Calculated values of the effective hole mass, mean nearest-neighbour distance, effective electron mass and density for 9 crystals that contain sulfur are collected in the table. The calculations used rev-vdW-DF2 in VASP.

| crystal | hole mass (mₑ) | mean nearest-neighbour distance (Å) | electron mass (mₑ) | density (g/cm³) |
|---|---|---|---|---|
| Pb2SeS (P4/nmm) | 0.129 | 2.99 | 0.132 | 7.81 |
| GaIn3S4 (P3m1) | 0.246 | 2.50 | 0.136 | 4.44 |
| Bi5SbS9 (Cm) | 0.464 | 2.76 | 0.196 | 6.22 |
| BiSbSe2S (Cm) | 0.456 | 2.79 | 0.199 | 6.36 |
| Ge6Sn2Se7S (Cm) | 0.303 | 2.58 | 0.221 | 5.43 |
| HgSnS2 (R3m) | 0.778 | 2.61 | 0.231 | 6.06 |
| Ge4Se3S (Pc) | 0.448 | 2.54 | 0.238 | 5.08 |
| Sn2Se3S (Pc) | 1.060 | 2.67 | 0.296 | 5.50 |
| InSbS (Pm) | 0.702 | 2.65 | 0.345 | 4.84 |

Of all the crystals listed, Pb2SeS has the largest mean nearest-neighbour distance (2.99 Å) and GaIn3S4 the smallest (2.50 Å). On the whole, the mean nearest-neighbour distance is larger where the density is higher. Ge6Sn2Se7S goes against this tendency. Its density is higher than that of InSbS (5.43 g/cm³ against 4.84 g/cm³), yet its mean nearest-neighbour distance, 2.58 Å, is smaller than the 2.65 Å of InSbS.